Calculated values of Debye temperature and elastic constant C12 are given below for 8 crystals that contain copper. All were obtained with PET-MAD-S 1.6 using UPET 0.3.1.

```
crystal        structure  elastic Debye temperature (K)  C12 (GPa)
AlCu2Pt            P-3m1                          347.1        111
Cu2HgPbTe4         I-42m                          135.9         38
InCuSe2            P-4m2                          222.2         31
TiZnCu2Se4         I-42m                          223.1         63
NbCu5             P6_322                          342.9        144
AlCuRu      half-Heusler                          130.9        150
Ta2Al5Cu          P4/mmm                          504.5        104
Cu2HgSnSe4           I-4                          200.0         50
```

The highest Debye temperature in the table is found for Ta2Al5Cu (504.5 K), the lowest for AlCuRu (130.9 K). The values in the table give no indication of a clear link between the Debye temperature and the elastic constant C12.